A comparison of shear modulus and Debye temperature among crystals that contain silver

The shear modulus and Debye temperature shown below for 15 crystals that contain silver were calculated with PBEsol, with every run done in VASP.

| crystal | structure | shear modulus (GPa) | elastic Debye temperature (K) |
|---|---|---|---|
| Ag2Te | P2_1/c | 18.2 | 174.05 |
| AgAu3 | Cu3Au type | 30.3 | 174.79 |
| LiAl3Ag2Te6 | P31m | 16.6 | 193.36 |
| K3AgCl4 | Pm-3m | 10.8 | 217.26 |
| Ga2AgAsSe2 | I-4m2 | 23.6 | 238.99 |
| Y3Ag2Ir | P-3m1 | 36.1 | 245.01 |
| CuAgPt2 | P4/mmm | 53.1 | 250.84 |
| ScAg2AsS4 | P2/m | 23.5 | 269.62 |
| Sc2AgRh | P4/mmm | 40.8 | 308.61 |
| Sc2CuAg | P4/mmm | 36.0 | 311.44 |
| Zr2Ti2CuAg | P4mm | 43.8 | 319.75 |
| Al2CuAg | P2/m | 35.6 | 323.75 |
| Al2GaAg3S6 | P31m | 32.9 | 329.61 |
| NaCo2AgO4 | C2/m | 44.2 | 405.48 |
| Al2NiAgRu | I4mm | 82.8 | 450.67 |

At the two ends of the Debye temperature range stand Al2NiAgRu, at the top with 450.67 K, and Ag2Te, at the bottom with 174.05 K. There is a general trend for the Debye temperature and the shear modulus to rise together, although it does not hold for every crystal.

The rule does not hold for every pair. Although Al2GaAg3S6 has the higher Debye temperature (329.61 K, compared with 250.84 K for CuAgPt2), its shear modulus of 32.9 GPa is lower than the 53.1 GPa of CuAgPt2. The same kind of exception appears for Al2CuAg and Sc2AgRh. With 323.75 K, Al2CuAg has a higher Debye temperature than Sc2AgRh, which has 308.61 K. Even so, the shear modulus of Al2CuAg (35.6 GPa) is lower than that of Sc2AgRh (40.8 GPa).